Here we compare 17 crystals of space group Cm by their Young's modulus, longitudinal speed of sound and mean nearest-neighbour distance. Every value comes from a PET-OMat-S calculation in UPET.

```
crystal,Young's modulus (GPa),longitudinal speed of sound (km/s),mean nearest-neighbour distance (Å)
AlGa3In2N6,218.58,6.69,1.98
LiCrSeS,77.56,4.79,2.51
NbBiSe4,15.53,1.94,2.64
Ga3InAsN3,130.91,5.42,2.07
K4Na2Al2AsP3,38.30,4.42,2.81
Al2GaAs2P,104.23,5.79,2.42
Al3Cu3Ru4,158.32,5.46,2.55
NaLi3Ge8N12,203.92,7.07,1.89
ScAlGa2In2N6,175.67,6.59,2.00
Hf2Ta3CN4,315.33,5.53,2.19
Co3NiRuSi10,143.93,6.68,2.31
YSc4Al2N7,277.63,8.35,2.11
Si5Ge6Sn,113.52,5.55,2.43
AlGa6SbAs6,90.13,4.64,2.50
GaIn2SbAs2,64.53,3.89,2.60
Ta3Nb3As5P,238.30,5.53,2.60
TaNb3VN5,528.07,8.21,2.17
```

Crystals with a higher longitudinal speed of sound mostly have a smaller mean nearest-neighbour distance. Compare Al2GaAs2P with Ga3InAsN3. The longitudinal speed of sound is higher for Al2GaAs2P, 5.79 km/s against 5.42 km/s, and still the mean nearest-neighbour distance of Al2GaAs2P is larger: 2.42 Å against 2.07 Å.